### Defect formation energy, outward shift of the neighbours and maximum shift of a host atom of point defects in crystals that contain carbon

Here we turn to 7 point defects in crystals that contain carbon. Their defect formation energy, outward shift of the neighbours and maximum shift of a host atom, as calculated with rev-vdW-DF2 in VASP, are listed in the table that follows.

| crystal | crystal structure | defect | defect formation energy (eV) | mean outward shift of neighbours (Å) | max. shift of a host atom (Å) |
|---|---|---|---|---|---|
| H6C6Br3N | P2_1/m | C vacancy (site 6 of 6), cell of 31 atoms | 3.84 | -0.65 | 0.853 |
| SiC | P-6m2 | Si-on-C antisite (site 1 of 2), cell of 36 atoms | 2.49 | -0.05 | 0.794 |
| MnC2S2N2 | P-1 | S vacancy, cell of 27 atoms | 1.45 | -0.24 | 0.676 |
| BiC2O3 | C2/m | O vacancy (1-fold site), cell of 35 atoms | 3.98 | -0.27 | 0.586 |
| ZrC | R3m | Zr vacancy (site 2 of 2), cell of 27 atoms | 5.00 | 0.14 | 0.225 |
| WC | R3m | W vacancy (site 1 of 2), cell of 27 atoms | 3.93 | 0.05 | 0.156 |
| C | P6_3/mmc | C vacancy (site 1 of 2), cell of 35 atoms | 7.81 | 0.04 | 0.039 |

We can see a general tendency here: where the maximum shift of a host atom is larger, the defect formation energy is mostly lower. The C vacancy in H6C6Br3N is one case that doesn't fit. Its maximum shift of a host atom of 0.853 Å is larger than the 0.676 Å of the S vacancy in MnC2S2N2. Its defect formation energy of 3.84 eV is higher than the 1.45 eV of the S vacancy in MnC2S2N2. All defects are taken to be neutral, and their energies are given for atoms exchanged with the pure elements.